Crystals of three elements: volume per atom, formation energy, minimum optical phonon frequency and maximum zone-centre phonon frequency without LO shift

This table gives the volume per atom, formation energy, minimum optical phonon frequency and maximum zone-centre phonon frequency without LO shift of 6 crystals of three elements. The figures were calculated, using rev-vdW-DF2 within VASP.

```
crystal,structure,volume per atom (Å³),formation energy (eV/atom),min. optical phonon at Γ (cm⁻¹),"max. phonon at Γ, no LO shift (cm⁻¹)"
Bi2Te2Se,R-3m,32.77,-0.30,38.03,146.49
HfTaTe4,P2/m,28.06,-0.54,69.78,191.11
SnSO,P3m1,17.92,-0.91,226.93,379.53
TiSO,P3m1,15.22,-2.26,217.75,476.63
MgSn3O4,I4mm,17.53,-1.69,88.86,561.61
WMoO4,P-6m2,11.53,-2.07,23.81,716.09
```

The volume per atom and the formation energy tend to rise together: a larger volume per atom mostly goes with a higher formation energy. Compare TiSO with WMoO4. The volume per atom is 15.22 Å³ for TiSO and 11.53 Å³ for WMoO4, so TiSO has the larger volume per atom, but its formation energy is lower: −2.26 eV/atom against −2.07 eV/atom. The highest formation energy in the table belongs to Bi2Te2Se, at −0.30 eV/atom, and the lowest to TiSO, at −2.26 eV/atom.